Density, formation energy and volume per atom for a set of crystals of space group Cm

This table gives calculated values of density, formation energy and volume per atom for 11 crystals of space group Cm. The calculations were done with PBEsol in GPAW 26.7.0. The mean atomic mass is fixed by the formula alone, so it does not depend on the calculations.

| crystal | density (g/cm³) | formation energy (eV/atom) | mean atomic mass (u) | volume per atom (Å³) |
|---|---|---|---|---|
| TaAl7CuW2 | 8.1 | -0.13 | 73 | 14.916 |
| MnZnS2 | 3.9 | -0.65 | 46 | 19.526 |
| Al4SbAs3 | 3.9 | -0.33 | 57 | 24.399 |
| ZnSiO3 | 4.7 | -2.01 | 28 | 9.976 |
| Hf3Ta5C5 | 14.2 | -0.71 | 115 | 13.537 |
| TiTa2PbSe8 | 6.5 | -0.57 | 104 | 26.524 |
| Nb2MoSi5Ge | 6.4 | -0.52 | 55 | 14.342 |
| GeSnSb4Te8 | 6.3 | -0.05 | 121 | 31.961 |
| Ta2AsP | 11.9 | -0.81 | 117 | 16.290 |
| Ti3Mo3Si5 | 5.1 | -0.12 | 52 | 16.809 |
| ZnCd3TeSe2S | 5.5 | -0.53 | 90 | 26.962 |

Among the crystals in the table, 4 contain tantalum. Their mean density is 10.2 g/cm³, whereas the mean for the others is 5.1 g/cm³. Broadly speaking, where the mean atomic mass is higher, the density is higher as well.

Not every pair follows this. The density of GeSnSb4Te8 (6.3 g/cm³) is lower than that of TaAl7CuW2 (8.1 g/cm³), even though GeSnSb4Te8 has a higher mean atomic mass, 121 u against 73 u. GeSnSb4Te8 is the less dense of the two even though its atoms are heavier. The reason is that they take up more room: a volume per atom of 31.961 Å³ against 14.916 Å³ for TaAl7CuW2. Since density is mean atomic mass over volume per atom, the extra room outweighs the extra mass.

Bear in mind that these calculations cannot show whether every one of these crystals can be made. Some of them exist only on paper.